This table gives calculated values of the distance to the site's neighbours and change in volume per atom for 11 point defects in crystals that contain titanium. The calculations were carried out with PBE in Quantum ESPRESSO 7.5.

| crystal | crystal structure | defect | mean distance to neighbours (Å) | change in volume (%) |
|---|---|---|---|---|
| Ba3ZrTi2O9 | Amm2 | 5.56% P | 2.41 | 4.89 |
| Ti5Al2C3 | R-3m | 16.7% B | 2.20 | 1.32 |
| Ti6SeS5 | P-6m2 | 20% Te | 2.79 | 6.78 |
| Ti3Ta3Al2C4 | P3m1 | 16.7% Hf | 2.29 | 1.65 |
| TiBeCo2 | Heusler | 25% W | 2.43 | 1.24 |
| TiV2MoO10 | P4mm | 5% Cl | 2.26 | 2.34 |
| TiCoSi | P-62m | 16.7% Ge | 2.49 | 1.15 |
| Hf3TiN4 | Pm-3m | V-doped, cell of 32 atoms | 2.24 | -0.05 |
| Hf4Ti4Si5 | Cmmm | As-doped, cell of 26 atoms | 2.70 | 0.25 |
| TiAl | P4/mmm | 25% B | 2.76 | -8.61 |
| TiAlCoNi | P4mm | 12.5% W | 2.74 | -1.33 |

In this table, the change in volume per atom and the distance to the site's neighbours show no clear relation to each other.